## Computed outward shift of the neighbours and maximum shift of a host atom of aluminium vacancies

Covered here: 11 aluminium vacancies, each with its outward shift of the neighbours and maximum shift of a host atom as calculated by GFN1-xTB in tblite.

```
crystal      crystal structure                                                               defect  mean outward shift of neighbours (Å)  max. shift of a host atom (Å)
Al2Ga3InP6                  Pm                           Al vacancy (site 1 of 2), cell of 23 atoms                                 0.356                           0.85
Al5SbAs3P                   Cm            Al vacancy (next to 1 As, 1 P and 2 Sb), cell of 29 atoms                                −0.349                           0.69
AlP                       Pa-3                                         Al vacancy, cell of 31 atoms                                 0.170                           0.59
Al2Ga3SbAs4                R3m                          Al vacancy (next to 4 As), cell of 29 atoms                                −0.103                           0.29
Al2AsP                     R3m                  Al vacancy (next to 1 As and 3 P), cell of 51 atoms                                −0.111                           0.27
AlAs                  wurtzite                                         Al vacancy, cell of 47 atoms                                −0.226                           0.23
Al3Ga4As7                   Cm                           Al vacancy (site 1 of 3), cell of 27 atoms                                −0.140                           0.19
Al2Ga2As3P                  Cm                          Al vacancy (next to 4 As), cell of 31 atoms                                −0.143                           0.16
Al3AsP2                   P3m1                  Al vacancy (next to 3 As and 1 P), cell of 23 atoms                                −0.115                           0.12
GaAlAs2                     Cm                           Al vacancy (site 1 of 3), cell of 23 atoms                                −0.098                           0.12
Ga3AlAs4                    Cm  Al vacancy, +1% biaxial strain in the (001) plane, cell of 31 atoms                                −0.092                           0.10
```

Between maximum shift of a host atom and outward shift of the neighbours, the table shows no evident link.